## Crystals that contain vanadium: net spin moments per atom

Listed below are 9 crystals that contain vanadium with their net spin moments per atom, as obtained from LDA calculations in GPAW. The crystal structures used here had been relaxed beforehand with PBE+D3(BJ). The column for the mean atomic mass is derived from the chemical formula of each crystal.

```
crystal           net moment per atom (μB)  mean atomic mass (u)
VPt2Se6 (C2/m)                        0.15                 101.7
VSnS4 (P3m1)                          0.17                  49.6
VSnSe4 (P3m1)                         0.18                  80.9
VSbTe2Se2 (P2/m)                      0.00                  97.6
VMoSe4 (P-6m2)                        0.10                  77.1
TiVS4 (P-3m1)                         0.00                  37.8
VAgP2Se6 (C2)                         0.20                  69.5
VSnS4 (P-3m1)                         0.16                  49.6
V4Se7S (P3m1)                         0.07                  65.7
```

No clear relation between the mean atomic mass and the net spin moment per atom is seen in this table. The average net spin moment per atom differs between the 3 crystals that contain tin (0.17 μB) and the rest of the table (0.09 μB).